# Table of band gap, electron affinity and ionisation energy: films that contain selenium

Calculated values of band gap, electron affinity and ionisation energy follow for 6 films that contain selenium. Method: rVV10. Program: VASP. Before these calculations, each structure was relaxed using PBEsol.

```
crystal           crystal structure                     film  band gap (eV)  electron affinity (eV)  ionisation energy (eV)
Ta3P3Se2O13(100)                  –  10 Å, Se at the surface          0.743                    4.83                     5.6
MgZnSe2(10-10)               P6_3mc                   10.6 Å          1.342                    4.76                     6.1
InCuSe2(110)                  I-42d                    8.2 Å          0.601                    4.52                     5.1
GaAuTeSe(11-20)                 R3m                    8.6 Å          0.805                    4.38                     5.2
GaCuSe2(110)                  I-42d                    7.9 Å          1.010                    4.21                     5.2
Sn4PbSe5(110)                I4/mmm                    9.0 Å          0.189                    3.98                     4.2
```

The smallest electron affinity is that of Sn4PbSe5(110), 3.98 eV. The largest is that of Ta3P3Se2O13(100), 4.83 eV. The electron affinity and the ionisation energy broadly rise together in this table. InCuSe2(110) and GaCuSe2(110) are an exception. The electron affinity of InCuSe2(110), 4.52 eV, exceeds that of GaCuSe2(110), 4.21 eV, yet the ionisation energy of InCuSe2(110) is lower: 5.1 eV against 5.2 eV.